**Computed lattice parameter a, effective electron mass, density and band gap of crystals of space group Pmmm that contain nitrogen**

We calculated lattice parameter a, effective electron mass, density and band gap for 11 crystals of space group Pmmm that contain nitrogen. The method was PBEsol and the program was VASP. The results are collected in the table below.

\begin{tabular}{lrrrr}
\hline
crystal & a (Å) & electron mass (mₑ) & density (g/cm³) & band gap (eV) \\
\hline
YScInN3 & 3.30 & 0.26 & 6.3 & 0.7 \\
YSc3In2N6 & 3.26 & 0.27 & 6.1 & 0.6 \\
Y3ScIn2N6 & 3.36 & 0.10 & 6.5 & 0.4 \\
Y2InN3 & 3.40 & 0.12 & 6.7 & 0.5 \\
YScAl2N4 & 3.12 & 0.21 & 4.6 & 0.6 \\
YAl2GaN4 & 3.04 & 0.33 & 5.4 & 1.7 \\
Sc4GaInN6 & 3.17 & 0.38 & 5.5 & 0.9 \\
Sc2AlGaN4 & 3.06 & 0.27 & 4.9 & 0.5 \\
ScInN2 & 3.24 & 0.32 & 6.6 & 1.1 \\
Y3ScAl2N6 & 3.26 & 0.20 & 5.1 & 0.4 \\
YSc2InN4 & 3.28 & 0.27 & 5.9 & 0.6 \\
\hline
\end{tabular}

Of the crystals in the table, 3 contain gallium. These have a mean band gap of 1.0 eV. The other crystals have a mean of 0.6 eV. Most crystals with a larger band gap also have a larger effective electron mass. This is a tendency, not a strict rule. Not every pair fits. Compare YScAl2N4 (band gap 0.6 eV, effective electron mass 0.21 mₑ) with Sc2AlGaN4 (band gap 0.5 eV, effective electron mass 0.27 mₑ). The band gap is larger for YScAl2N4, and yet the effective electron mass is smaller.